The table below gives the mean nearest-neighbour distance and density of states near the Fermi level of 11 crystals that contain scandium. All values were obtained from SCAN calculations carried out in VASP.

| crystal | structure | mean nearest-neighbour distance (Å) | DOS within 0.2 eV of the Fermi level (states/eV per atom) |
|---|---|---|---|
| MgSc2Tl | Heusler | 3.07 | 0.98 |
| ScAg3C | Pm-3m | 2.34 | 0.75 |
| ScV2BrN2 | P-6m2 | 2.10 | 0.70 |
| MgSc2Ga2 | P4/mbm | 2.70 | 0.65 |
| ScCu | CsCl type | 2.80 | 0.63 |
| ScPt3 | Cu3Au type | 2.78 | 0.60 |
| ScNi2Sn | Heusler | 2.68 | 0.59 |
| ScZn3B | Pm-3m | 2.25 | 0.57 |
| Sc2TeSe | R-3m | 2.77 | 0.56 |
| Sc2GeS | R-3m | 2.68 | 0.26 |
| Sc2GeSe | R-3m | 2.72 | 0.17 |

MgSc2Tl shows the highest density of states near the Fermi level (0.98 states/eV per atom) and Sc2GeSe the lowest (0.17 states/eV per atom). The density of states near the Fermi level gives no useful indication of the mean nearest-neighbour distance for the crystals listed here.